Below are the Poisson's ratio and Debye temperature of 9 crystals of space group P-6m2 that contain cobalt. All values come from calculations with SevenNet-l3i5 in SevenNet.

| crystal | Poisson's ratio | elastic Debye temperature (K) |
|---|---|---|
| FeCo7 | 0.23 | 422 |
| NbCo6Mo | 0.39 | 358 |
| FeCo4Ni3 | 0.33 | 434 |
| Co5CuRu | 0.34 | 407 |
| AlCo6Mo | 0.36 | 406 |
| Co12PdIr3 | 0.34 | 365 |
| TiNbCo6 | 0.38 | 368 |
| CoCu7 | 0.37 | 357 |
| Co3Cu5 | 0.39 | 309 |

There is a general trend in the table. When the Debye temperature is higher, the Poisson's ratio is in most cases lower. The trend does not hold for AlCo6Mo and Co12PdIr3. Although AlCo6Mo has the higher Debye temperature, 406 K compared with 365 K, its Poisson's ratio of 0.36 is higher than that of Co12PdIr3, 0.34.